Calculated minimum direct gaps for crystals of four elements

We used VASP with HSE03 to calculate the minimum direct gaps of 13 crystals of four elements, and the table summarizes what came out. The geometries used here come from earlier relaxations with PBEsol. The mean atomic mass is not a result of the calculations but follows directly from the formula.

| crystal | mean atomic mass (u) | minimum direct gap (eV) |
|---|---|---|
| LaSc2S4I (P4/mmm) | 60.5 | 1.333 |
| K3Mo2IO7 (P6_3/mmc) | 42.2 | 3.633 |
| K3Mo2BrO7 (P6_3/mmc) | 38.5 | 4.057 |
| CsRbSnI6 (F-43m) | 122.1 | 0.495 |
| Al7SbAs5P (R3m) | 51.2 | 1.310 |
| BaTi2PbO6 (Amm2) | 53.6 | 3.474 |
| Y4MgP4O (P-43m) | 52.0 | 0.471 |
| CdSnPbSe3 (P3m1) | 112.5 | 0.506 |
| Zn2In2CdO6 (R3m) | 51.7 | 1.504 |
| ZnCdTeSe (P3m1) | 96.1 | 0.652 |
| LuSc2AlO6 (P-6m2) | 38.8 | 5.010 |
| Al2Ga3InSb6 (P31m) | 92.4 | 0.514 |
| ScTaPb2O6 (P4/mmm) | 73.6 | 2.893 |

LuSc2AlO6 stands out with the largest minimum direct gap, 5.010 eV, whereas the smallest value, 0.471 eV, is found for Y4MgP4O. There is a general tendency for the minimum direct gap to be smaller where the mean atomic mass is higher. ZnCdTeSe and Y4MgP4O run against this tendency. Although the mean atomic mass of ZnCdTeSe is higher, 96.1 u as against 52.0 u, its minimum direct gap (0.652 eV) is larger than that of Y4MgP4O (0.471 eV). The mean minimum direct gap is 3.006 eV among the 7 crystals that contain oxygen and 0.802 eV among those that do not.